Films with (11-20) faces compared by surface energy and band gap

We take 7 films with (11-20) faces and compare their surface energy and band gap, calculated with PBE using Quantum ESPRESSO.

| crystal | crystal structure | film | surface energy (J/m²) | band gap (eV) |
|---|---|---|---|---|
| GaInN2(11-20) | R-3m | 9.5 Å | 1.16 | 0.00 |
| AlCu(11-20) | WC type | 5.6 Å | 1.12 | 0.00 |
| SiC(11-20) | R-3m | 13.9 Å | 2.40 | 0.00 |
| HfMoC(11-20) | P3m1 | 4.7 Å | 2.62 | 0.00 |
| ZrSiC2(11-20) | R3m | 8.3 Å | 1.26 | 0.74 |
| CdPbSeS(11-20) | P3m1 | 4.1 Å | 0.21 | 0.88 |
| Zn4CdSe5(11-20) | R3m | 6.2 Å | 0.31 | 1.76 |

HfMoC(11-20) has the highest surface energy in the table, 2.62 J/m², while CdPbSeS(11-20) has the lowest, 0.21 J/m². Surface energy and band gap roughly move against each other: where the surface energy is higher, the band gap is mostly smaller. ZrSiC2(11-20) breaks this: its surface energy is higher than that of AlCu(11-20), 1.26 J/m² against 1.12 J/m², yet its band gap is larger, 0.74 eV against 0.00 eV. Split the table: the 3 crystals that contain carbon average 2.09 J/m² in surface energy, the remaining ones 0.70 J/m².